12 films that contain germanium, band gap, ionisation energy and electron affinity. All values calculated with PBEsol in Quantum ESPRESSO 7.5.

```
crystal,crystal structure,film,band gap (eV),ionisation energy (eV),electron affinity (eV)
GeC(10-10),wurtzite,"14.0 Å, H-capped",2.432,4.3,1.91
Si3Ge2Sn(100),Imm2,"6.0 Å, H-capped",1.013,4.5,3.50
SiGe3(10-11),R-3m,"10.3 Å, H-capped",0.841,4.5,3.69
SiGe4(100),C2/m,"11.5 Å, H-capped",0.903,4.6,3.67
Ge2SnTe2Se(11-20),P3m1,6.3 Å,0.335,4.6,4.31
GeSnSeS(110),Pmc2_1,14.6 Å,0.736,4.8,4.09
HfGeTe4(110),Cmc2_1,7.7 Å,0.620,4.8,4.22
Ca2Ge2Te3Se3(010),Cm,4.8 Å,1.257,5.0,3.74
MgGeN2(010),Pna2_1,6.6 Å,2.039,5.5,3.44
MgGeSe3(11-20),R3c,13.2 Å,0.551,5.9,5.38
TiGeO4(010),Cmmm,12.9 Å,1.366,7.8,6.42
GeO2(100),P4_2/mnm,11.1 Å,2.013,8.4,6.36
```

Ionisation energy ranges from 4.3 eV for GeC(10-10) to 8.4 eV for GeO2(100). Crystals with a larger electron affinity mostly have a higher ionisation energy as well. Compare Ge2SnTe2Se(11-20) and MgGeN2(010): electron affinity 4.31 eV against 3.44 eV, ionisation energy 4.6 eV against 5.5 eV. Here the larger electron affinity comes with an ionisation energy that is lower.